For 9 crystals of space group I-4 that contain selenium, the table gives the maximum zone-centre phonon frequency without LO shift and mean nearest-neighbour distance as calculated with r2SCAN in the unnamed code.

| crystal | max. phonon at Γ, no LO shift (cm⁻¹) | mean nearest-neighbour distance (Å) |
|---|---|---|
| GaCu2BSe4 | 531 | 2.2106 |
| LiAgB2Se4 | 592 | 2.2131 |
| GaCuHg2Se4 | 239 | 2.4781 |
| TlCu2BSe4 | 509 | 2.2520 |
| AlGaCu2Se4 | 348 | 2.4117 |
| InCu2BSe4 | 518 | 2.2406 |
| AlCu2BSe4 | 539 | 2.2084 |
| Cu2ZnSnSe4 | 225 | 2.4400 |
| LiAl2AgSe4 | 368 | 2.4493 |

The maximum zone-centre phonon frequency without LO shift of LiAgB2Se4, 592 cm⁻¹, is the highest in the table, and that of Cu2ZnSnSe4, 225 cm⁻¹, is the lowest. A higher maximum zone-centre phonon frequency without LO shift mostly goes with a smaller mean nearest-neighbour distance.

The tendency does not hold for LiAgB2Se4 and GaCu2BSe4: the maximum zone-centre phonon frequency without LO shift of LiAgB2Se4 is higher (592 cm⁻¹ against 531 cm⁻¹), but its mean nearest-neighbour distance, 2.2131 Å, is larger than that of GaCu2BSe4, 2.2106 Å. The series AlCu2BSe4 539 cm⁻¹, GaCu2BSe4 531 cm⁻¹, InCu2BSe4 518 cm⁻¹, TlCu2BSe4 509 cm⁻¹ changes one element down a group, and the maximum zone-centre phonon frequency without LO shift decreases at each step.